**Films that contain silver: band gap, surface energy and mean nearest-neighbour distance**

For 8 films that contain silver, the table gives band gap, surface energy and mean nearest-neighbour distance. The values come from r2SCAN+D3(BJ)-ATM calculations run in the unnamed plane-wave code.

```json
[
  {"crystal": "Cu2Ag3(101)", "crystal structure": "P4/nmm", "film": "11.2 Å", "band gap (eV)": 0.000, "surface energy (J/m²)": 1.47, "mean nearest-neighbour distance (Å)": 2.632},
  {"crystal": "TiAl2Ag(110)", "crystal structure": "P4/mmm", "film": "4.1 Å", "band gap (eV)": 0.000, "surface energy (J/m²)": 1.60, "mean nearest-neighbour distance (Å)": 2.714},
  {"crystal": "Ag2S3(010)", "crystal structure": "Fdd2", "film": "12.3 Å", "band gap (eV)": 1.582, "surface energy (J/m²)": 0.30, "mean nearest-neighbour distance (Å)": 2.231},
  {"crystal": "Ag3AsS4(100)", "crystal structure": "Pmn2_1", "film": "11.6 Å", "band gap (eV)": 1.415, "surface energy (J/m²)": 0.44, "mean nearest-neighbour distance (Å)": 2.296},
  {"crystal": "In2AgAsSe2(100)", "crystal structure": "I-4m2", "film": "10.7 Å", "band gap (eV)": 0.000, "surface energy (J/m²)": 0.57, "mean nearest-neighbour distance (Å)": 2.593},
  {"crystal": "InAgSe2(110)", "crystal structure": "I-42d", "film": "12.9 Å", "band gap (eV)": 1.189, "surface energy (J/m²)": 0.44, "mean nearest-neighbour distance (Å)": 2.577},
  {"crystal": "ZrZnAgC2(100)", "crystal structure": "I-4m2", "film": "4.1 Å", "band gap (eV)": 0.000, "surface energy (J/m²)": 1.08, "mean nearest-neighbour distance (Å)": 2.044},
  {"crystal": "AgSbS(100)", "crystal structure": "Pnma", "film": "6.2 Å", "band gap (eV)": 0.566, "surface energy (J/m²)": 0.39, "mean nearest-neighbour distance (Å)": 2.438}
]
```

For the 3 entries that contain sulfur, the mean band gap comes to 1.188 eV, while the rest come to 0.238 eV. As a rule, the entries with a higher surface energy are those with a smaller band gap. Ag3AsS4(100) and AgSbS(100) go against this: Ag3AsS4(100) has the higher surface energy of the two (0.44 J/m² against 0.39 J/m²), yet its band gap is larger, 1.415 eV against 0.566 eV.